### Calculated ionisation energy and band gap for films with (110) faces that contain oxygen

Here we look at 19 films with (110) faces that contain oxygen. Their ionisation energy and band gap were calculated with r2SCAN in VASP and are given in the table.

```
crystal        crystal structure    film  ionisation energy (eV)  band gap (eV)
YAsO4(110)              I4_1/amd  10.0 Å                    7.94           4.27
CdO(110)             zinc blende   7.2 Å                    5.84           0.87
Ag2O3(110)                  Fdd2  12.1 Å                    6.36           0.22
SnPbO3(110)                 Cmcm   9.3 Å                    5.56           2.09
Ba2YTaO6(110)              Fm-3m  11.9 Å                    5.39           2.85
Cd2Sn3O8(110)               C2/m  10.9 Å                    6.96           1.52
ZnO(110)               rock salt  15.1 Å                    5.27           0.57
ZnCdO2(110)               P4/mmm   9.0 Å                    4.66           0.26
HfSnO4(110)               I4_1md   4.8 Å                    8.09           2.94
TiO2(110)               P4_2/mnm  13.0 Å                    7.73           2.46
ZrSiO4(110)             I4_1/amd   9.4 Å                    8.14           4.72
GeO2(110)                 rutile  12.5 Å                    8.28           2.23
MgZnO2(110)               P4/mmm  12.7 Å                    4.61           1.93
LiInO2(110)             I4_1/amd   7.7 Å                    5.40           1.83
SiO2(110)                 C222_1   4.3 Å                    8.77           6.44
NbVO4(110)                I4_1md   4.7 Å                    5.62           0.83
SiGeO4(110)               C222_1   5.0 Å                    8.78           5.01
Li2SiO3(110)              Cmc2_1   9.2 Å                    7.13           5.04
TaCrO4(110)               I4_1md   9.3 Å                    6.85           1.71
```

On the whole, the band gap goes up with the ionisation energy: where the ionisation energy is higher, the band gap tends to be larger too. The tendency does not hold everywhere. Compare Ag2O3(110) and MgZnO2(110): the ionisation energy is 6.36 eV for Ag2O3(110) and 4.61 eV for MgZnO2(110), while the band gap is 0.22 eV for Ag2O3(110) and 1.93 eV for MgZnO2(110), so the band gap of Ag2O3(110) is smaller.

Likewise, Cd2Sn3O8(110) has a higher ionisation energy than Ba2YTaO6(110) (6.96 eV and 5.39 eV, respectively), while its band gap is smaller (1.52 eV against 2.85 eV). A similar ionisation energy does not mean a similar band gap: ZrSiO4(110) has 8.14 eV and GeO2(110) has 8.28 eV, but their band gaps are 4.72 eV and 2.23 eV. Among the crystals that contain zinc, 3 in all, the mean ionisation energy is 4.85 eV, while the remaining crystals average 7.05 eV. The highest ionisation energy belongs to SiGeO4(110) (8.78 eV). The lowest ionisation energy belongs to MgZnO2(110) (4.61 eV).